Defect formation energy, outward shift of the neighbours, maximum shift of a host atom and maximum gap near the Fermi level of point defects in crystals that contain silicon

Listed below are defect formation energy, outward shift of the neighbours, maximum shift of a host atom and maximum gap near the Fermi level of 6 point defects in crystals that contain silicon. Every value was calculated with PBEsol using VASP 6.6.1.

\begin{tabular}{lrrrrrr}
\hline
crystal & crystal structure & defect & defect formation energy (eV) & mean outward shift of neighbours (Å) & max. shift of a host atom (Å) & max. gap near the Fermi level (eV) \\
\hline
TiSi4C5 & R3m & Ti-on-Si antisite (site 2 of 4), cell of 40 atoms & 1.21 & 0.093 & 0.105 & 1.131 \\
SiGeSn2O8 & Immm & Ge-on-Sn antisite, cell of 24 atoms & 0.08 & -0.090 & 0.117 & 1.123 \\
Mg2SiSnN4 & I-4 & Mg vacancy (site 1 of 2), cell of 31 atoms & 6.63 & 0.186 & 0.188 & 1.479 \\
HfSiSn2O8 & Cmm2 & O vacancy (site 1 of 4), cell of 23 atoms & 4.33 & -0.091 & 0.248 & 1.567 \\
CdSi2SnO6 & C2/c & Si-on-Cd antisite, cell of 40 atoms & 0.62 & 0.075 & 0.402 & 2.102 \\
Si3GeO8 & C2 & Si vacancy (site 2 of 2), cell of 23 atoms & 15.39 & -0.242 & 0.908 & 2.747 \\
\hline
\end{tabular}

In most cases, the maximum shift of a host atom is larger where the maximum gap near the Fermi level is larger. The Ti-on-Si antisite in TiSi4C5 runs against this: its maximum gap near the Fermi level is larger than that of the Ge-on-Sn antisite in SiGeSn2O8 (1.131 eV against 1.123 eV), yet its maximum shift of a host atom, 0.105 Å, is smaller than the 0.117 Å of the Ge-on-Sn antisite in SiGeSn2O8. At the top of the range, the Si vacancy in Si3GeO8 reaches a maximum gap near the Fermi level of 2.747 eV. At the bottom stands the Ge-on-Sn antisite in SiGeSn2O8 with 1.123 eV. All defects here are neutral. Their energies refer to atoms exchanged with the pure elements.